The following entries cover 9 crystals of space group Pmmn. Their band gaps are calculated values, obtained with r2SCAN in VASP 6.6.1. Before these calculations, the structures were relaxed with PBE. The mean atomic mass is not a calculated result but follows directly from the formula.

```
crystal   band gap (eV)  mean atomic mass (u)
RbNa2BO3           3.58                    27
CsNa2BO3           3.96                    34
HfTiO4             2.63                    48
ZrHfO4             4.73                    56
ZrHfS4             1.16                    66
Cu3Sn              0.00                    77
ZrHfSe4            0.63                    98
Pd4SiPb            0.00                   110
Pt4SiGe            0.00                   147
```

In the series ZrHfO4 4.73 eV, ZrHfS4 1.16 eV, ZrHfSe4 0.63 eV, only one element changes, moving down a group, and the band gap falls at each step. Crystals with a larger band gap tend to have a lower mean atomic mass, although the relation is not strict. One exception is ZrHfO4: its band gap of 4.73 eV is larger than the 3.58 eV of RbNa2BO3, but its mean atomic mass, 56 u, is higher than that of RbNa2BO3, 27 u.